Using PET-MAD-S 1.6+D3(BJ) in UPET, the surface energy and mean nearest-neighbour distance were calculated for 11 films with (11-20) faces, and the results are tabulated below.

| crystal | crystal structure | film | surface energy (J/m²) | mean nearest-neighbour distance (Å) |
|---|---|---|---|---|
| Sr2SO(11-20) | R-3m | 5.9 Å | 1.1 | 2.5627 |
| Al2SbAs(11-20) | R3m | 18.7 Å | 0.8 | 2.4987 |
| KBiS2(11-20) | R-3m | 6.1 Å | 0.7 | 2.8482 |
| ZnS(11-20) | P6_3mc | 5.7 Å | 0.7 | 2.2653 |
| AlGa2SbP2(11-20) | P3m1 | 4.1 Å | 0.7 | 2.3526 |
| CdSiN2(11-20) | R3m | 9.4 Å | 0.6 | 1.8136 |
| Al2InBP4(11-20) | P3m1 | 3.8 Å | 0.6 | 2.1649 |
| GaInSb2(11-20) | P3m1 | 8.9 Å | 0.5 | 2.6807 |
| Zn2TeS(11-20) | R3m | 6.2 Å | 0.5 | 2.3574 |
| ZnCd2Te3(11-20) | P3m1 | 6.9 Å | 0.4 | 2.6915 |
| KBrO3(11-20) | R3m | 11.9 Å | 0.3 | 1.8813 |

The largest mean nearest-neighbour distance belongs to KBiS2(11-20) and the smallest mean nearest-neighbour distance to CdSiN2(11-20). In this table the surface energy and the mean nearest-neighbour distance show no clear relation.